Computed minimum direct gap and surface energy of selected films with (100) faces

Listed below are the minimum direct gap and surface energy of 18 films with (100) faces. All values were obtained from r2SCAN calculations in GPAW.

```
crystal	crystal structure	film	minimum direct gap (eV)	surface energy (J/m²)
YClO(100)	P4/nmm	3.9 Å	5.8	0.4
SiO2(100)	rutile	12.6 Å	5.7	1.3
Al2O3(100)	C2/m	5.8 Å	5.3	0.7
HfO2(100)	P4_2/nmc	3.6 Å	4.4	1.1
Na2TeO3(100)	Pma2	10.6 Å	3.7	0.4
HfTiO4(100)	Pmma	3.9 Å	3.4	0.9
GaB2As3(100)	Imm2	3.6 Å	1.9	0.7
AlInP2(100)	P-4m2	14.0 Å	1.8	0.9
RbKS3(100)	Cmc2_1	11.0 Å	1.7	0.3
ZrS2(100)	Pca2_1	9.6 Å	1.7	1.0
Al2GaSb2As(100)	Imm2	8.6 Å	1.4	0.6
GaIn3Te2Se2(100)	C2	8.2 Å	1.2	0.1
AlIn2Sb3(100)	I-4m2	6.9 Å	0.9	0.5
AlGa2Sb3(100)	Imm2	6.5 Å	0.7	0.6
Cs2PdI6(100)	I4/mmm	13.3 Å	0.7	0.1
GaAlAs2(100)	Pmn2_1	6.0 Å	0.6	0.8
Li2InSbSe4(100)	I-4m2	11.1 Å	0.6	0.2
SiC(100)	Pmma	9.0 Å	0.4	1.6
```

With 5.8 eV, the minimum direct gap of YClO(100) is the largest in the set. With 0.4 eV, that of SiC(100) is the smallest. The minimum direct gap and the surface energy show no systematic relation here.